This table covers 15 crystals of space group P4/mmm. Its columns give the degree of spin polarisation near the Fermi level and formation energy. The numbers come from PBEsol calculations run in SIESTA 5.4.2.

| crystal | degree of spin polarisation (%) | formation energy (eV/atom) |
|---|---|---|
| Ca2TiCrO6 | 99.8 | -2.97 |
| Mn4Co3Pt | 79.7 | -0.05 |
| NiPd | 77.3 | 0.05 |
| MnCoNi6 | 61.3 | -0.03 |
| Mn4Co3Ni | 61.2 | 0.01 |
| Ca2NbFeO6 | 49.6 | -2.64 |
| Ba2TaFeO6 | 49.4 | -2.82 |
| Fe4CoPt5 | 46.4 | -0.19 |
| Mn6ZnGaC2 | 41.7 | -0.12 |
| Ba2NbVO6 | 40.4 | -3.13 |
| MnCo | 31.0 | -0.01 |
| HfCrN2 | 20.6 | -1.46 |
| MnFe6Pt | 12.4 | 0.02 |
| TiNbSn2O6 | 3.3 | -2.26 |
| Mn2Co2N | 1.3 | -0.19 |

The degree of spin polarisation near the Fermi level and the formation energy do not follow each other in any clear way. Knowing one does not tell you the other in this table. Let us compare averages. The 5 crystals that contain oxygen have a mean formation energy of -2.76 eV/atom. The rest have a mean formation energy of -0.20 eV/atom. The formation energy is highest for NiPd. Its value is 0.05 eV/atom. The formation energy is lowest for Ba2NbVO6. Its value is -3.13 eV/atom.